Worked example: the maximum shift of a host atom, defect formation energy and maximum gap near the Fermi level of nitrogen vacancies

For 10 nitrogen vacancies, the maximum shift of a host atom, defect formation energy and maximum gap near the Fermi level were computed with r2SCAN. The program used was the unnamed code. The table summarises the results.

```
crystal	crystal structure	defect	max. shift of a host atom (Å)	defect formation energy (eV)	max. gap near the Fermi level (eV)
AlIn2N3	P3m1	N vacancy (site 6 of 6), cell of 47 atoms	0.307	3.75	0.7
GaAlN2	P-4m2	N vacancy (next to 2 Al and 2 Ga), cell of 31 atoms	0.070	5.08	2.3
Sc3GaN4	P4/mmm	N vacancy (next to 4 Ga and 2 Sc), cell of 31 atoms	0.535	2.26	0.4
SrN6	Fddd	N vacancy (2-fold site), cell of 55 atoms	0.598	0.68	3.6
Si3Ge3N8	Imm2	N vacancy (site 1 of 4), cell of 27 atoms	0.154	4.45	1.0
Si3N4	P6_3/m	N vacancy (site 2 of 2), cell of 41 atoms	0.078	6.27	2.6
Si5GeN8	Pm	N vacancy (site 2 of 8), cell of 27 atoms	0.427	4.74	1.2
ScAl3N4	Pm-3m	N vacancy (next to 6 Al), cell of 31 atoms	0.067	6.16	2.6
AlBN2	Pmc2_1	N vacancy (next to 2 Al and 2 B), cell of 63 atoms	0.271	4.86	1.8
Th2SeN2	I4/mmm	N vacancy, cell of 24 atoms	0.091	4.50	1.5
```

Of the crystals in the table, the N vacancy in Si3N4 has the highest defect formation energy, 6.27 eV, and the N vacancy in SrN6 has the lowest, 0.68 eV. The table suggests an inverse connection between maximum shift of a host atom and defect formation energy. Crystals with a larger maximum shift of a host atom usually show a lower defect formation energy. The trend does not hold for the N vacancy in Si5GeN8 and the N vacancy in Si3Ge3N8. Although the maximum shift of a host atom of the N vacancy in Si5GeN8 is larger (0.427 Å compared with 0.154 Å), its defect formation energy of 4.74 eV is higher than the 4.45 eV of the N vacancy in Si3Ge3N8.

Each defect is neutral, and its energy is taken relative to the pure elements, with which atoms are exchanged.